# Net spin moments per atom for a set of crystals that contain tantalum

Given below are net spin moments per atom of 14 crystals that contain tantalum, as calculated with LDA using VASP. Prior to these calculations, all structures had been relaxed with PBEsol. No calculation was needed for the mean atomic mass, which follows directly from the formula.

```
crystal              mean atomic mass (u)  net moment per atom (μB)
TaMn2Al (Heusler)                      79                      0.49
TaCo3Cu2 (Cm)                          81                      0.33
Ta2NbVO8 (Cmm2)                        53                      0.25
TiTaAl3Co6Ni (Pmm2)                    60                      0.25
Ta4Co7Ge6 (Im-3m)                      92                      0.19
Ta2NbVO8 (Pmmm)                        53                      0.19
Zr2TaCo3 (Cm)                          90                      0.13
HfTiTa2O8 (C222)                       60                      0.10
Ba2TaRuO6 (Fm-3m)                      65                      0.10
Ta2NbVSe8 (Pmmm)                       95                      0.06
Ta2NbVS8 (Pmmm)                        64                      0.04
Ti2TaAl3Co6 (Pmm2)                     59                      0.00
TaVSe5 (I4mm)                          90                      0.00
TaAl2Co3 (Cm)                          69                      0.00
```

No consistent trend links the net spin moment per atom to the mean atomic mass across these crystals. Going down a group in the series Ta2NbVO8 (Pmmm) 0.19 μB, Ta2NbVS8 0.04 μB, Ta2NbVSe8 0.06 μB, the net spin moment per atom does not change in one direction only.